Data on outward shift of the neighbours, maximum shift of a host atom and defect formation energy for nickel vacancies

For 20 nickel vacancies, the table reports outward shift of the neighbours, maximum shift of a host atom and defect formation energy. All entries come from PBEsol calculations run in VASP 6.6.1.

```
crystal     crystal structure                                                 defect  mean outward shift of neighbours (Å)  max. shift of a host atom (Å)  defect formation energy (eV)
Y2NiRu3                  R-3m                           Ni vacancy, cell of 23 atoms                                 0.029                           0.05                           2.3
NiRhAs                 P4/nmm                           Ni vacancy, cell of 23 atoms                                -0.039                           0.06                           0.5
NiSe2                    Pa-3                           Ni vacancy, cell of 23 atoms                                 0.021                           0.08                           1.1
NiPd                  WC type                           Ni vacancy, cell of 35 atoms                                -0.007                           0.07                           1.1
MnNiO3                    R-3                           Ni vacancy, cell of 39 atoms                                 0.069                           0.12                           2.2
Zr3Ni3Sb4               I-43d                           Ni vacancy, cell of 39 atoms                                -0.058                           0.09                           1.3
NiPdSi4                  R-3m                           Ni vacancy, cell of 23 atoms                                -0.056                           0.34                           2.3
TiNiGe                   Pnma                           Ni vacancy, cell of 23 atoms                                -0.022                           0.16                           1.8
Ti2Ni            antifluorite                           Ni vacancy, cell of 23 atoms                                -0.092                           0.09                           1.9
Al5Ni3                 P4/mmm             Ni vacancy (site 3 of 3), cell of 31 atoms                                -0.027                           0.22                          -0.1
Ni3TeO6                    R3             Ni vacancy (site 2 of 3), cell of 39 atoms                                 0.091                           0.13                           1.4
Al4CoNiRu2               R-3m                           Ni vacancy, cell of 31 atoms                                -0.039                           0.04                           2.2
Ni3Sn                P6_3/mmc                           Ni vacancy, cell of 23 atoms                                -0.015                           0.08                           0.6
Ni2B                   I4/mcm                           Ni vacancy, cell of 23 atoms                                -0.030                           0.13                           1.3
FeNi3              Cu3Au type                           Ni vacancy, cell of 31 atoms                                -0.029                           0.06                           1.9
CoNi3                    Cmmm  Ni vacancy (next to 2 Co and 10 Ni), cell of 31 atoms                                -0.030                           0.05                           1.7
ScNiSb           half-Heusler                           Ni vacancy, cell of 23 atoms                                -0.039                           0.11                           1.2
CeNiAs               P6_3/mmc                           Ni vacancy, cell of 23 atoms                                -0.036                           0.04                           0.9
ZnNi2Cu               Heusler                           Ni vacancy, cell of 31 atoms                                -0.094                           0.11                           1.0
CoNi3Si8                 Pmmm             Ni vacancy (site 2 of 2), cell of 23 atoms                                -0.111                           0.14                           2.6
```

Here, defect formation energy and maximum shift of a host atom show no consistent connection.

The defects are neutral, and their energies are for atoms exchanged with the pure elements.